This table covers 7 crystals of space group Cmmm that contain platinum. Its columns hold the lattice parameter c, lattice parameter b and net spin moment per atom, which we obtain from r2SCAN calculations in VASP.

| crystal | c (Å) | b (Å) | net moment per atom (μB) |
|---|---|---|---|
| Fe4Co3Pt | 2.8699 | 11.64 | 2.29 |
| Fe2Ni9Pt | 3.5312 | 15.13 | 1.07 |
| Mn2Ni9Pt | 3.5791 | 15.21 | 1.19 |
| Al4CoPtRh2 | 2.9950 | 11.84 | 0.16 |
| Al4CoCu2Pt | 2.9903 | 11.71 | 0.13 |
| Al4CoPtIr2 | 2.9879 | 11.95 | 0.15 |
| Al4CoPtRu2 | 3.0046 | 11.70 | 0.06 |

The net spin moment per atom is largest for Fe4Co3Pt and smallest for Al4CoPtRu2: 2.29 μB against 0.06 μB. Here the lattice parameter b gives no clear guide to the net spin moment per atom.